Computed formation energy and mean nearest-neighbour distance of crystals that contain tantalum

For 15 crystals that contain tantalum, the formation energy and mean nearest-neighbour distance listed in the table are results of calculations carried out with MACE 0.3.16 at the MACE-MPA-0 level.

```
crystal	formation energy (eV/atom)	mean nearest-neighbour distance (Å)
ZrTa5N6 (C2/m)	-1.0798	2.150
TiTaCo5Ru (Pmm2)	-0.2271	2.562
Ta2WSi4Ge (Pmm2)	0.0207	2.590
ScTaO4 (Cmc2_1)	-3.2515	1.969
Ta3Al (R-3m)	-0.0806	2.822
TiTaNb2C3 (R3m)	-0.6231	2.178
ZrTa5C6 (C2/m)	-0.7071	2.231
TaWN2 (P3m1)	-0.4704	1.976
Ta5W (P2/m)	-0.0239	2.827
ZrTaPC (P4/mmm)	-0.5450	2.436
Ta2NbN3 (Pmc2_1)	-1.0154	2.063
YTaGe2O6 (P4/mmm)	-1.9736	2.159
TaVN2 (P4/mmm)	-0.9959	2.130
TaTl3Se4 (I-43m)	-0.6083	2.729
TaCuS2 (P6_3mc)	-0.7782	2.313
```

Of the crystals in the table, Ta2WSi4Ge has the highest formation energy, at 0.0207 eV/atom, while ScTaO4 has the lowest, at -3.2515 eV/atom. In most of these crystals a larger mean nearest-neighbour distance is matched by a higher formation energy, although this holds as a tendency rather than a rule. A counterexample is provided by TaCuS2, whose mean nearest-neighbour distance is larger than that of TaWN2 (2.313 Å against 1.976 Å) while its formation energy is lower (-0.7782 eV/atom against -0.4704 eV/atom).